Volume per atom and density across a set of crystals that contain silicon

For this exercise we calculated the volume per atom and density of 8 crystals that contain silicon with rev-vdW-DF2, using VASP, and collected the results in the table. The mean atomic mass is included for comparison. It is taken from the formula and does not depend on the calculations.

```
crystal,structure,volume per atom (Å³),density (g/cm³),mean atomic mass (u)
SiC,NiAs type,8.5,3.9,20.0
NbSiC2,P6_3mc,12.3,4.9,36.3
BaSiN2,P-6m2,22.8,3.5,48.4
WSiSb2O8,Pm,15.6,5.2,48.6
ZrSiTe,P4/nmm,21.8,6.3,82.3
ScSiTe3,P-31m,30.2,5.0,91.2
MoSiBr4N2,Amm2,31.0,3.2,59.0
SiGe2Pb,Pmm2,27.2,5.8,95.1
```

The volume per atom is largest for MoSiBr4N2, at 31.0 Å³, and smallest for SiC, at 8.5 Å³. Crystals with a larger volume per atom mostly have a higher mean atomic mass as well, although this is a tendency rather than a strict rule. The tendency does not hold for MoSiBr4N2 and SiGe2Pb. The volume per atom of MoSiBr4N2 is larger, 31.0 Å³ against 27.2 Å³, but its mean atomic mass, 59.0 u, is lower than that of SiGe2Pb, 95.1 u.